In this section we look at 11 crystals of space group R3m that contain phosphorus, whose mean nearest-neighbour distance, minimum direct gap and density were calculated with PBEsol in VASP 6.6.1 and are given in the table below. The mean atomic mass listed in the table follows from the formula of each crystal and does not depend on the calculations.

```
crystal      mean nearest-neighbour distance (Å)  minimum direct gap (eV)  mean atomic mass (u)  density (g/cm³)
Al5B2P7                                     2.19                    1.141                 26.67              2.5
Al3GaAs2P2                                  2.39                    1.584                 45.31              3.5
InSiP                                       2.42                    0.784                 57.96              4.1
Al4In3As4P3                                 2.48                    0.800                 60.36              4.2
AlGaIn3P5                                   2.43                    0.780                 59.60              4.3
Al2Ga5As5P2                                 2.41                    0.864                 59.94              4.5
GaIn3P4                                     2.47                    0.481                 67.26              4.6
Al2Ga5As6P                                  2.43                    0.792                 63.08              4.7
Al2In5As5P2                                 2.53                    0.192                 76.04              4.9
B7Sb4P3                                     2.07                    0.788                 46.83              5.1
AlTlP2                                      2.42                    0.456                 73.33              5.2
```

In the table, Al3GaAs2P2 has the largest minimum direct gap and Al2In5As5P2 the smallest, with values of 1.584 eV and 0.192 eV respectively. The table suggests that the minimum direct gap generally runs against the mean atomic mass: crystals whose mean atomic mass is higher mostly have a minimum direct gap that is smaller. Looking closely, Al4In3As4P3 and InSiP do not fit the pattern. The mean atomic mass is 60.36 u for Al4In3As4P3 and 57.96 u for InSiP, while the minimum direct gap is 0.800 eV for Al4In3As4P3 and 0.784 eV for InSiP, so the minimum direct gap of Al4In3As4P3 is larger.